# Calculated maximum gap near the Fermi level, change in volume per atom, maximum atomic spin moment and distance to the site's neighbours of point defects in crystals that contain cadmium

The table below lists the maximum gap near the Fermi level, change in volume per atom, maximum atomic spin moment and distance to the site's neighbours of 10 point defects in crystals that contain cadmium, all of which were calculated with PBE+D3(BJ) in VASP 6.6.1.

| crystal | crystal structure | defect | max. gap near the Fermi level (eV) | change in volume (%) | max. spin moment of an atom (μB) | mean distance to neighbours (Å) |
|---|---|---|---|---|---|---|
| CdMoTeO6 | P-42_1m | Cu-doped, cell of 36 atoms | 2.1 | -1.9 | 0.622 | 2.013 |
| CdHgBr4 | P-4m2 | Te-doped, +0.75% biaxial strain in the (001) plane, cell of 24 atoms | 0.7 | 0.3 | 0.437 | 2.706 |
| CdH2O2 | P-3m1 | 25% Ag | 0.7 | -0.8 | 0.445 | 2.338 |
| CdI2 | P3m1 | 4.17% Se | 2.0 | -1.2 | 0.262 | 2.721 |
| CdCl2 | R-3m | In-doped, cell of 36 atoms | 2.4 | 1.0 | 0.387 | 2.769 |
| CdHgI2Br2 | P-4m2 | Te-doped, cell of 24 atoms | 0.3 | -0.7 | 0.426 | 2.775 |
| CdHgI4 | P-4m2 | Te-doped, cell of 24 atoms | 0.8 | -1.1 | 0.395 | 2.779 |
| MgCdI2Br2 | Pmm2 | 25% Te | 1.7 | 1.3 | 0.429 | 2.771 |
| MgCdCl4 | C2/m | Sb-doped, cell of 36 atoms | 2.5 | 1.8 | 0.360 | 2.833 |
| CdPbI4 | P3m1 | Au-doped, cell of 24 atoms | 1.2 | -0.2 | 0.268 | 3.015 |

Crystals with a larger maximum atomic spin moment tend to have a smaller distance to the site's neighbours, although this is a general tendency and not a strict rule. An example that breaks the trend is Te-doped CdHgI4, whose maximum atomic spin moment of 0.395 μB is larger than the 0.262 μB of CdI2 with 4.17% Se, but whose distance to the site's neighbours of 2.779 Å is larger than the 2.721 Å of CdI2 with 4.17% Se. At 0.622 μB, the maximum atomic spin moment of Cu-doped CdMoTeO6 is the largest in the table, whereas CdI2 with 4.17% Se has the smallest maximum atomic spin moment, with 0.262 μB. If the table is split into the 5 crystals that contain iodine and the others, the mean maximum atomic spin moment is 0.356 μB for the first group and 0.450 μB for the second.